Here we have 7 crystals with the zinc-blende structure, and for each one the table lists the width of the top valence band, lattice parameter a and band gap, all calculated with PBEsol in the unnamed code. Calculated with PBEsol, band gaps usually fall short of the measured ones.

<table>
<tr><th>crystal</th><th>top valence band width (eV)</th><th>a (Å)</th><th>band gap (eV)</th></tr>
<tr><td>LiF</td><td>0.80</td><td>4.311</td><td>7.7</td></tr>
<tr><td>BN</td><td>6.64</td><td>3.605</td><td>4.3</td></tr>
<tr><td>CdSe</td><td>2.25</td><td>6.082</td><td>0.5</td></tr>
<tr><td>LaN</td><td>2.08</td><td>5.546</td><td>1.1</td></tr>
<tr><td>LuN</td><td>1.50</td><td>5.072</td><td>2.2</td></tr>
<tr><td>TlBr</td><td>1.38</td><td>7.311</td><td>2.8</td></tr>
<tr><td>AlN</td><td>2.72</td><td>4.378</td><td>3.2</td></tr>
</table>

Of all the crystals here, TlBr gives the largest lattice parameter a, 7.311 Å, and BN the smallest lattice parameter a, 3.605 Å. Most of the time, the crystal with the larger lattice parameter a is the one with the smaller band gap. One exception is TlBr against LaN: TlBr has the larger lattice parameter a (7.311 Å against 5.546 Å), yet its band gap is larger, 2.8 eV against 1.1 eV.